# Calculated mean nearest-neighbour distance and density for crystals that contain thallium

The mean nearest-neighbour distance and density given here for 8 crystals that contain thallium are results of CHGNet 0.3.0 calculations carried out with the chgnet package. The mean atomic mass is not a calculated result but follows from the formula.

| crystal | structure | mean nearest-neighbour distance (Å) | density (g/cm³) | mean atomic mass (u) |
|---|---|---|---|---|
| RbTl2Bi | Heusler | 3.6044 | 8.10 | 176 |
| CaTl3 | Cu3Au type | 3.4517 | 9.33 | 163 |
| La3Tl | Cu3Au type | 3.5963 | 7.84 | 155 |
| TlBr | zinc blende | 3.2647 | 4.41 | 142 |
| TlCl | zinc blende | 3.1214 | 4.25 | 120 |
| K2InTl | F-43m | 3.5584 | 4.76 | 99 |
| AlTlBi2O6 | P4/mmm | 2.0896 | 9.19 | 75 |
| AlTlH4 | I4/mcm | 1.8972 | 5.57 | 39 |

A mean nearest-neighbour distance of 3.6044 Å is calculated for RbTl2Bi, the largest value in the table. The smallest, 1.8972 Å, belongs to AlTlH4. A tendency is seen for the mean atomic mass to be higher in crystals whose mean nearest-neighbour distance is larger.

K2InTl does not follow this tendency. Compared with TlBr, it has the larger mean nearest-neighbour distance (3.5584 Å against 3.2647 Å), but the lower mean atomic mass (99 u against 142 u). RbTl2Bi and K2InTl have nearly the same mean nearest-neighbour distance (3.6044 Å and 3.5584 Å), but their mean atomic mass differs clearly (176 u and 99 u).